For 19 point defects in crystals that contain silicon I have computed the defect formation energy and maximum shift of a host atom with r2SCAN, using VASP 6.6.1. The results are collected in the table below.

| crystal | crystal structure | defect | defect formation energy (eV) | max. shift of a host atom (Å) |
|---|---|---|---|---|
| NaLaNi4Si2 | P-6m2 | La interstitial, cell of 33 atoms | -1.87 | 3.895 |
| Si4GeC3 | Pmm2 | Ge-on-Si antisite (next to 2 C), cell of 32 atoms | 0.45 | 0.426 |
| Si5Ge | Cm | Si vacancy (site 4 of 10), cell of 35 atoms | 3.84 | 0.397 |
| TiSi2GeO8 | Immm | O vacancy (next to 2 Si and 1 Ti), cell of 35 atoms | 6.16 | 0.380 |
| Si5C | P-6m2 | Si-on-C antisite, cell of 36 atoms | -2.04 | 0.318 |
| SiGe3 | P-6m2 | Ge vacancy (next to 1 Ge and 3 Si), cell of 31 atoms | 3.39 | 0.307 |
| HfSi | Pnma | B interstitial, cell of 33 atoms | 1.86 | 0.276 |
| WSi4C5 | R3m | W interstitial, cell of 41 atoms | 4.83 | 0.270 |
| SiGe | Imm2 | Ge vacancy (next to 2 Ge and 2 Si), cell of 31 atoms | 3.12 | 0.269 |
| Si5GeSn2 | R3m | Sn-on-Ge antisite, cell of 32 atoms | 0.25 | 0.159 |
| WSiC2 | R3m | W vacancy, cell of 27 atoms | 2.34 | 0.142 |
| Si9Sn | Cm | Si vacancy (site 8 of 9), cell of 29 atoms | 3.99 | 0.141 |
| SiP | – | Si-on-P antisite (site 1 of 3), sheet, cell of 36 atoms | 2.39 | 0.129 |
| CoNiSi4 | R-3m | Co vacancy, cell of 23 atoms | 3.08 | 0.112 |
| CaSi2 | R-3m | Ca vacancy, cell of 23 atoms | 1.43 | 0.098 |
| W3Mo2Si10 | C2/m | Mo vacancy, cell of 29 atoms | 3.90 | 0.081 |
| Si3Ge4Sn3 | R3m | Ge-on-Si antisite (next to 1 Ge and 3 Si), cell of 30 atoms | -0.14 | 0.047 |
| WSi2 | I4/mmm | W vacancy, cell of 26 atoms | 2.61 | 0.040 |
| W2MoSi6 | C222 | W-on-Mo antisite, cell of 36 atoms | 0.63 | 0.006 |

Between defect formation energy and maximum shift of a host atom the table shows no evident connection. No crystal in the table exceeds the La interstitial in NaLaNi4Si2 in maximum shift of a host atom (3.895 Å), and none falls below the W-on-Mo antisite in W2MoSi6 (0.006 Å). For the defect energies, I take the pure elements as the source and sink of atoms and consider only neutral defects.